**Gallium-doped crystals that contain nitrogen: distance to the site's neighbours, gap between filled and empty levels and change in volume per atom**

Below are the distance to the site's neighbours, gap between filled and empty levels and change in volume per atom of 9 gallium-doped crystals that contain nitrogen. The values are results of r2SCAN calculations carried out with VASP.

\begin{tabular}{lrrrrr}
\hline
crystal & crystal structure & defect & mean distance to neighbours (Å) & gap between filled and empty levels (eV) & change in volume (\%) \\
\hline
GeN2 & Pa-3 & Ga-doped, cell of 24 atoms & 2.05 & 0.00 & 0.9 \\
MgSiN2 & I-42d & Ga-doped, cell of 40 atoms & 2.01 & 0.00 & -0.3 \\
SiN2 & Pa-3 & Ga-doped, cell of 24 atoms & 2.01 & 0.00 & 2.9 \\
SiGe2Sn3N8 & Imm2 & Ga-doped, cell of 28 atoms & 2.11 & 0.00 & 0.4 \\
AlIn3N4 & Pm & Ga-doped, cell of 32 atoms & 2.00 & 0.66 & 0.6 \\
Sc2AlN3 & Cmcm & Ga-doped, cell of 24 atoms & 2.21 & 0.93 & 1.0 \\
InAlN2 & P3m1 & Ga-doped, cell of 36 atoms & 1.95 & 0.99 & -1.9 \\
AlBN2 & R3m & Ga-doped, cell of 28 atoms & 1.87 & 3.75 & 0.7 \\
AlN & wurtzite & Ga-doped, cell of 48 atoms & 1.95 & 4.79 & 0.4 \\
\hline
\end{tabular}

For the 5 crystals that contain aluminium, the mean gap between filled and empty levels is 2.22 eV. The rest have a mean of 0.00 eV. For most crystals in the table, a larger distance to the site's neighbours corresponds to a smaller gap between filled and empty levels. One exception is Ga-doped Sc2AlN3. Its distance to the site's neighbours is larger than that of Ga-doped MgSiN2 (2.21 Å against 2.01 Å), but its gap between filled and empty levels, 0.93 eV, is larger than that of Ga-doped MgSiN2, 0.00 eV.